Computed maximum shift of a host atom, defect formation energy and outward shift of the neighbours for gallium vacancies

For 15 gallium vacancies, the table gives the maximum shift of a host atom, defect formation energy and outward shift of the neighbours. The calculations used PET-OMat-S as implemented in UPET.

```json
[
  {"crystal": "GaGeTe", "crystal structure": "–", "defect": "Ga vacancy, sheet, cell of 23 atoms", "max. shift of a host atom (Å)": 1.44, "defect formation energy (eV)": 1.859, "mean outward shift of neighbours (Å)": -0.21},
  {"crystal": "LiGa", "crystal structure": "Fd-3m", "defect": "Ga vacancy, cell of 31 atoms", "max. shift of a host atom (Å)": 0.59, "defect formation energy (eV)": 0.045, "mean outward shift of neighbours (Å)": -0.32},
  {"crystal": "Ga2SbAs", "crystal structure": "Pmm2", "defect": "Ga vacancy (next to 3 As and 1 Sb), cell of 23 atoms", "max. shift of a host atom (Å)": 0.58, "defect formation energy (eV)": 2.447, "mean outward shift of neighbours (Å)": -0.26},
  {"crystal": "Ga4In2Sb5P", "crystal structure": "Pm", "defect": "Ga vacancy (site 4 of 4), cell of 23 atoms", "max. shift of a host atom (Å)": 0.55, "defect formation energy (eV)": 2.146, "mean outward shift of neighbours (Å)": -0.19},
  {"crystal": "Ga6Sb2As3P", "crystal structure": "Cm", "defect": "Ga vacancy (next to 1 As, 2 P and 1 Sb), cell of 23 atoms", "max. shift of a host atom (Å)": 0.55, "defect formation energy (eV)": 2.655, "mean outward shift of neighbours (Å)": -0.18},
  {"crystal": "GaIn2SbAs2", "crystal structure": "Imm2", "defect": "Ga vacancy, cell of 29 atoms", "max. shift of a host atom (Å)": 0.42, "defect formation energy (eV)": 2.481, "mean outward shift of neighbours (Å)": -0.37},
  {"crystal": "Ga3SbAsP", "crystal structure": "P3m1", "defect": "Ga vacancy (next to 3 As and 1 Sb), cell of 23 atoms", "max. shift of a host atom (Å)": 0.42, "defect formation energy (eV)": 2.313, "mean outward shift of neighbours (Å)": -0.27},
  {"crystal": "Ga3In3SbAs5", "crystal structure": "P3m1", "defect": "Ga vacancy (site 1 of 3), cell of 35 atoms", "max. shift of a host atom (Å)": 0.37, "defect formation energy (eV)": 2.805, "mean outward shift of neighbours (Å)": -0.11},
  {"crystal": "Al2GaInN4", "crystal structure": "I-4", "defect": "Ga vacancy, cell of 39 atoms", "max. shift of a host atom (Å)": 0.27, "defect formation energy (eV)": 7.127, "mean outward shift of neighbours (Å)": 0.27},
  {"crystal": "Sr2AlGa3Au4", "crystal structure": "P-4m2", "defect": "Ga vacancy (5-fold site), cell of 29 atoms", "max. shift of a host atom (Å)": 0.25, "defect formation energy (eV)": 0.852, "mean outward shift of neighbours (Å)": -0.10},
  {"crystal": "GaIn2P3", "crystal structure": "Imm2", "defect": "Ga vacancy, cell of 29 atoms", "max. shift of a host atom (Å)": 0.24, "defect formation energy (eV)": 4.250, "mean outward shift of neighbours (Å)": -0.14},
  {"crystal": "Al2Ga5As7", "crystal structure": "R3m", "defect": "Ga vacancy (site 4 of 5), cell of 41 atoms", "max. shift of a host atom (Å)": 0.21, "defect formation energy (eV)": 3.073, "mean outward shift of neighbours (Å)": -0.18},
  {"crystal": "AlGa5N6", "crystal structure": "Cm", "defect": "Ga vacancy (site 4 of 5), cell of 35 atoms", "max. shift of a host atom (Å)": 0.21, "defect formation energy (eV)": 7.159, "mean outward shift of neighbours (Å)": 0.19},
  {"crystal": "GaAl3N4", "crystal structure": "P-43m", "defect": "Ga vacancy, cell of 31 atoms", "max. shift of a host atom (Å)": 0.15, "defect formation energy (eV)": 7.355, "mean outward shift of neighbours (Å)": 0.15},
  {"crystal": "Ti3Ga", "crystal structure": "P6_3/mmc", "defect": "Ga vacancy, cell of 23 atoms", "max. shift of a host atom (Å)": 0.03, "defect formation energy (eV)": 2.137, "mean outward shift of neighbours (Å)": 0.02}
]
```

The outward shift of the neighbours tends to fall as the maximum shift of a host atom rises. The Ga vacancy in GaGeTe and the Ga vacancy in GaIn2SbAs2 go against this tendency. The maximum shift of a host atom of the Ga vacancy in GaGeTe is larger (1.44 Å against 0.42 Å), yet its outward shift of the neighbours is larger (-0.21 Å against -0.37 Å). The 3 crystals that contain nitrogen have a mean outward shift of the neighbours of 0.20 Å. The others have a mean of -0.19 Å.